Using Quantum ESPRESSO with AM05, the Fermi velocity, maximum atomic spin moment and degree of spin polarisation near the Fermi level were calculated for 11 crystals that contain cobalt, and the results are gathered in the table. Before these calculations, all structures were relaxed with PBE. The mean atomic mass in the table requires no calculation, since it follows from the formula.

| crystal | mean Fermi velocity (×10⁵ m/s) | max. spin moment of an atom (μB) | mean atomic mass (u) | degree of spin polarisation (%) |
|---|---|---|---|---|
| TaCoRe (P3m1) | 3.0 | 1.6 | 142.03 | 44.91 |
| TaCoMo (P3m1) | 2.9 | 1.5 | 111.94 | 6.48 |
| TaCrCo (P3m1) | 2.5 | 1.5 | 97.29 | 1.55 |
| TiTaCo (P3m1) | 1.9 | 0.4 | 95.92 | 13.08 |
| Co3Ir (R-3m) | 2.9 | 1.8 | 92.25 | 42.64 |
| Co3Pd (R-3m) | 2.9 | 1.9 | 70.80 | 70.63 |
| Co3Rh (R-3m) | 3.0 | 1.9 | 69.93 | 54.87 |
| Fe2CoPd (P4/mmm) | 3.3 | 2.8 | 69.26 | 60.20 |
| Co3Cu (R-3m) | 3.0 | 1.7 | 60.09 | 69.06 |
| FeCo (CsCl type) | 3.2 | 2.7 | 57.39 | 62.59 |
| CoNiSi2 (Pmm2) | 3.6 | 0.3 | 43.45 | 23.28 |

In this set the Fermi velocity and the mean atomic mass pull in opposite directions: where the Fermi velocity is higher, the mean atomic mass is mostly lower. Still, there are departures from the trend, such as TaCoRe and TiTaCo. Here TaCoRe has the higher Fermi velocity, at 3.0 ×10⁵ m/s against 1.9 ×10⁵ m/s, while its mean atomic mass is higher, at 142.03 u against 95.92 u. The 4 crystals that contain tantalum have a mean Fermi velocity of 2.6 ×10⁵ m/s, compared with 3.1 ×10⁵ m/s for the rest. At one end of the range sits CoNiSi2, with a Fermi velocity of 3.6 ×10⁵ m/s. At the other end is TiTaCo, with 1.9 ×10⁵ m/s.